What follows is a table of 10 films with (110) faces. The electron affinity and minimum direct gap in it were calculated at the LAK level with VASP 6.6.1. Before these calculations, the structures had been relaxed with a different method, r2SCAN.

```
crystal       crystal structure    film  electron affinity (eV)  minimum direct gap (eV)
CaC2(110)                I4/mmm  13.5 Å                   3.278                    2.184
InSb(110)           zinc blende   9.2 Å                   3.680                    1.122
BAs(110)            zinc blende  22.0 Å                   4.615                    1.932
HgS(110)            zinc blende  16.6 Å                   5.156                    0.679
AlN(110)            zinc blende  15.5 Å                   2.555                    3.626
SnPbTe2(110)             P4/mmm  12.7 Å                   3.353                    0.735
LiCl(110)             rock salt  14.3 Å                   1.331                    5.829
SrSe(110)             rock salt  13.2 Å                   1.997                    2.389
Li4HN(110)               I4_1/a   5.1 Å                   1.643                    1.826
GaAs(110)           zinc blende   6.0 Å                   4.619                    1.276
```

The largest electron affinity in the table belongs to HgS(110) (5.156 eV). The smallest belongs to LiCl(110) (1.331 eV). Looking down the columns, crystals with a larger minimum direct gap usually show a smaller electron affinity. Compare CaC2(110) with Li4HN(110). Although CaC2(110) has the larger minimum direct gap, 2.184 eV against 1.826 eV, its electron affinity of 3.278 eV is larger than that of Li4HN(110), 1.643 eV.